### Computed values for crystals that contain yttrium: band gaps

The table lists the band gaps of 9 crystals that contain yttrium, calculated with SCAN in VASP 6.6.1. A note on structures. These were relaxed with PBEsol before the calculations here. A note on the mass column. No calculation is needed for it. It comes from the chemical formula alone.

| crystal | band gap (eV) | mean atomic mass (u) |
|---|---|---|
| YBi (rock salt) | 0.0 | 148.9 |
| LuYO3 (R-3c) | 3.7 | 62.4 |
| KYHf2Te6 (Amm2) | 0.0 | 125.1 |
| Y2Sc2InN5 (R3m) | 1.0 | 45.3 |
| YAlB2N4 (R3m) | 1.8 | 24.2 |
| Y2Ge2Te5 (P-3m1) | 0.9 | 106.8 |
| Y2CuAgCl8 (P-4) | 3.3 | 52.7 |
| Y2Re4GeSnC2 (Amm2) | 0.0 | 113.8 |
| LaYS3 (P3m1) | 2.5 | 64.8 |

Now compare band gap and mean atomic mass. Crystals with a larger band gap mostly have a lower mean atomic mass. This is a tendency, not a strict rule. Not every pair follows the trend. For LuYO3 the band gap is 3.7 eV and the mean atomic mass is 62.4 u. For YAlB2N4 they are 1.8 eV and 24.2 u. So LuYO3 has the larger band gap, but its mean atomic mass is higher. A further case is LaYS3 versus Y2Sc2InN5. LaYS3 has the larger band gap, 2.5 eV compared with 1.0 eV. Even so, its mean atomic mass is higher. It comes to 64.8 u, while Y2Sc2InN5 has 45.3 u.